## Exercise: defect formation energy and maximum shift of a host atom across oxygen vacancies

Here 16 oxygen vacancies are compared by their defect formation energy and maximum shift of a host atom, each value calculated with PBE as implemented in the unnamed code.

\begin{tabular}{lrrrr}
\hline
crystal & crystal structure & defect & defect formation energy (eV) & max. shift of a host atom (Å) \\
\hline
Sr3As2O8 & R-3m & O vacancy (3-fold site), cell of 51 atoms & 2.681 & 0.35 \\
IrO2 & P4\_2/mnm & O vacancy, cell of 23 atoms & 3.285 & 0.22 \\
GaInO3 & R-3 & O vacancy, cell of 39 atoms & 3.646 & 0.46 \\
MgZn4O5 & R3m & O vacancy (site 4 of 5), cell of 29 atoms & 3.704 & 0.25 \\
Mg2ZnCdO4 & Cm & O vacancy (site 2 of 8), cell of 31 atoms & 3.709 & 0.52 \\
Zn5CdO6 & P3m1 & O vacancy (site 6 of 6), cell of 35 atoms & 3.786 & 0.30 \\
Mg2Zn5O7 & R3m & O vacancy (site 6 of 7), cell of 41 atoms & 4.203 & 0.17 \\
TiO2 & P4\_2/mnm & O vacancy, cell of 47 atoms & 4.349 & 0.34 \\
Ba2ZrSnO6 & Fm-3m & O vacancy, cell of 39 atoms & 4.404 & 0.39 \\
HfTiPb2O6 & I4mm & O vacancy (next to 1 Hf), cell of 29 atoms & 4.851 & 0.48 \\
BaTiO3 & P4mm & O vacancy (2-fold site), cell of 39 atoms & 5.165 & 0.18 \\
LuScTa2O8 & C2 & O vacancy (site 2 of 4), cell of 23 atoms & 5.647 & 0.10 \\
Sc2O3 & C2/m & O vacancy (site 4 of 5), cell of 29 atoms & 5.961 & 0.06 \\
La2Lu2Y2O9 & P3m1 & O vacancy (next to 3 La, 3 Lu and 6 O), cell of 44 atoms & 6.075 & 0.08 \\
Li2TaNbO6 & R3 & O vacancy (site 2 of 2), cell of 39 atoms & 6.084 & 0.14 \\
Mg2Al3InO8 & Cm & O vacancy (site 7 of 8), cell of 55 atoms & 6.138 & 0.05 \\
\hline
\end{tabular}

Next, set defect formation energy against maximum shift of a host atom. On the whole, the crystals with a higher defect formation energy are those with a smaller maximum shift of a host atom. Compare the O vacancy in HfTiPb2O6 with the O vacancy in IrO2. With 4.851 eV against 3.285 eV, the O vacancy in HfTiPb2O6 has the higher defect formation energy, and still its maximum shift of a host atom is larger: 0.48 Å against 0.22 Å. The O vacancy in Mg2ZnCdO4 and the O vacancy in Sr3As2O8 do not follow the tendency either. Here the O vacancy in Mg2ZnCdO4 has the higher defect formation energy, at 3.709 eV against 2.681 eV for the O vacancy in Sr3As2O8, while its maximum shift of a host atom is larger, with 0.52 Å against 0.35 Å.